I calculated the Fermi velocity and minimum optical phonon frequency of 9 crystals with the Heusler structure with PBEsol, running Quantum ESPRESSO 7.5, and set out the values in the table below.

\begin{tabular}{lrr}
\hline
crystal & mean Fermi velocity (×10⁵ m/s) & min. optical phonon at Γ (cm⁻¹) \\
\hline
CdCu2Pb & 11.2 & 69 \\
LiIn2Ir & 9.0 & 127 \\
LiAl2Cu & 8.8 & 190 \\
MgAlRh2 & 8.3 & 195 \\
BaMg2Tl & 7.6 & 70 \\
ScAlAu2 & 7.0 & 69 \\
LiNi2Sn & 5.3 & 156 \\
ScZn2Ni & 5.1 & 149 \\
MnRh2Ge & 3.8 & 166 \\
\hline
\end{tabular}

The Fermi velocity ranges from 3.8 ×10⁵ m/s for MnRh2Ge to 11.2 ×10⁵ m/s for CdCu2Pb. For these crystals, Fermi velocity and minimum optical phonon frequency seem to vary independently of one another.